## Densities in a set of crystals that contain phosphorus

To get a feel for how such data can be read, we start from a table of 10 crystals that contain phosphorus. Their densities were calculated with PBE in VASP. The values of mean atomic mass are not outcomes of the calculations but follow from the formula of each crystal.

| crystal | structure | density (g/cm³) | mean atomic mass (u) |
|---|---|---|---|
| AlGa3P4 | P-43m | 3.58 | 45 |
| BP | P4_132 | 1.84 | 21 |
| Al2GaP3 | P6_3mc | 2.88 | 36 |
| Ga2P | P-4m2 | 4.69 | 57 |
| Li4BeP2 | P6/mmm | 1.68 | 14 |
| BiP | Cmcm | 7.58 | 120 |
| RbYP | Pmmm | 2.09 | 68 |
| GeP5 | I4/mmm | 3.43 | 38 |
| SbP | CsCl type | 6.08 | 76 |
| Sn3P4 | P4/mmm | 5.02 | 69 |

The mean atomic mass and the density generally go up together here: where the mean atomic mass is higher, the density is usually higher too. The comparison of RbYP with AlGa3P4 goes against the trend. Although RbYP has the higher mean atomic mass of the two, 68 u rather than 45 u, its density is lower: 2.09 g/cm³ against 3.58 g/cm³. Why is RbYP less dense than AlGa3P4 even though its atoms are heavier? Density is the mean atomic mass divided by the volume per atom, and each atom of RbYP occupies 54.30 Å³, against 20.87 Å³ in AlGa3P4. The larger volume per atom accounts for the lower density. Reading down the column, we find that the density is highest for BiP, at 7.58 g/cm³, and lowest for Li4BeP2, at 1.68 g/cm³.